### Computed defect formation energy, maximum shift of a host atom and outward shift of the neighbours for a set of scandium vacancies

Listed below are the defect formation energy, maximum shift of a host atom and outward shift of the neighbours of 6 scandium vacancies, each of them calculated at the MACE-MPA-0+D3(BJ) level with MACE 0.3.16.

```
crystal    crystal structure                                      defect  defect formation energy (eV)  max. shift of a host atom (Å)  mean outward shift of neighbours (Å)
Sc2Si2O7                C2/m                Sc vacancy, cell of 32 atoms                        13.944                          0.712                                 0.366
Sc2GaInO6                 R3  Sc vacancy (site 1 of 2), cell of 39 atoms                        12.477                          0.223                                 0.194
ScAlIn2O6              P-6m2                Sc vacancy, cell of 39 atoms                        12.411                          0.121                                 0.047
YSc2AlO6                  Cm  Sc vacancy (site 1 of 2), cell of 29 atoms                        10.307                          0.964                                 0.187
Y2Sc2AlN5                R3m  Sc vacancy (site 1 of 2), cell of 29 atoms                         9.277                          0.167                                 0.166
Sc3AlInN5                 Cm  Sc vacancy (site 3 of 3), cell of 29 atoms                         7.622                          0.158                                 0.128
```

Within this set, the Sc vacancy in YSc2AlO6 has the largest maximum shift of a host atom, at 0.964 Å, whereas the Sc vacancy in ScAlIn2O6 has the smallest maximum shift of a host atom, at 0.121 Å. On the whole, crystals with a larger outward shift of the neighbours also tend to have a larger maximum shift of a host atom, although the tendency is not without exceptions. An exception can be seen in the Sc vacancy in Sc2Si2O7 compared with the Sc vacancy in YSc2AlO6, since the Sc vacancy in Sc2Si2O7 has a larger outward shift of the neighbours (0.366 Å as opposed to 0.187 Å) but a smaller maximum shift of a host atom (0.712 Å as opposed to 0.964 Å). The mean maximum shift of a host atom is 0.167 Å among the 3 crystals that contain indium and 0.614 Å among those that do not. All defects are treated as neutral, with their energies given for the exchange of atoms with the pure elements.